For 9 crystals that contain thallium we computed the minimum direct gaps with LDA in VASP 6.6.1, and the results are collected in the table. We did not relax the structures with the same method. They had been relaxed with PBEsol before these calculations. The mean atomic mass is included for reference and is simply worked out from the formula of each crystal.

```
crystal   structure  minimum direct gap (eV)  mean atomic mass (u)
Tl2SnSe3        P-1                     0.70                 127.4
Tl2SiSe3        P-1                     1.50                 112.3
BaTlSiH        P3m1                     0.20                  92.7
TaTlO3         Pbcm                     3.06                  86.7
NbTlO3         Pbcm                     2.87                  69.1
TlHClF         Ima2                     2.58                  65.0
Tl2SiF6       Fm-3m                     4.66                  61.2
VTlO3          Pbcm                     2.70                  60.7
CsTiTlF6       P3m1                     4.07                  55.5
```

Most crystals with a larger minimum direct gap show a lower mean atomic mass, but this holds as a tendency rather than a rule. The tendency does not hold for TaTlO3 and TlHClF. The minimum direct gap of TaTlO3 is larger, 3.06 eV compared with 2.58 eV, but its mean atomic mass, 86.7 u, is higher than that of TlHClF, 65.0 u. Sorted from the largest minimum direct gap to the smallest minimum direct gap, the list starts with Tl2SiF6 at 4.66 eV and ends with BaTlSiH at 0.20 eV.